The table lists the defect formation energy and density of states near the Fermi level of 12 hydrogen interstitials in crystals that contain ruthenium, all calculated with PBEsol in VASP 6.6.1.

| crystal | crystal structure | defect | defect formation energy (eV) | DOS within 0.4 eV of the Fermi level (states/eV per atom) |
|---|---|---|---|---|
| Al4CuRu | R-3m | H interstitial, cell of 25 atoms | -0.100 | 0.374 |
| RuO2 | P4_2/mnm | H interstitial, cell of 25 atoms | -0.216 | 0.599 |
| In2Ru | Fddd | H interstitial, cell of 25 atoms | 0.347 | 0.313 |
| Ru | hcp | H interstitial, cell of 37 atoms | 0.150 | 0.747 |
| AlRu | CsCl type | H interstitial, cell of 33 atoms | 0.223 | 0.677 |
| IrRu | WC type | H interstitial, cell of 37 atoms | 0.578 | 0.932 |
| HfRu | Cmmm | H interstitial, −2% biaxial strain in the (110) plane, cell of 33 atoms | 0.392 | 0.300 |
| ZrRu | CsCl type | H interstitial, cell of 33 atoms | 0.048 | 0.392 |
| Y2NiRu3 | R-3m | H interstitial, cell of 25 atoms | 0.033 | 0.851 |
| PtRuRe2Si2 | Pmn2_1 | H interstitial, cell of 25 atoms | 0.638 | 0.549 |
| Al3CuRu | I4mm | H interstitial, cell of 26 atoms | 0.574 | 0.330 |
| TiRu3O8 | R-3 | H interstitial, cell of 25 atoms | -0.818 | 0.610 |

At the top of the range in density of states near the Fermi level stands the H interstitial in IrRu with 0.932 states/eV per atom. At the bottom stands the H interstitial in HfRu with 0.300 states/eV per atom. Knowing the density of states near the Fermi level of a crystal here tells little about its defect formation energy. With almost equal density of states near the Fermi level (0.599 states/eV per atom for the H interstitial in RuO2, 0.610 states/eV per atom for the H interstitial in TiRu3O8), the two crystals still reach quite different values of defect formation energy, -0.216 eV and -0.818 eV. The calculations treat the defects as neutral and take the pure elements as the source and sink of exchanged atoms.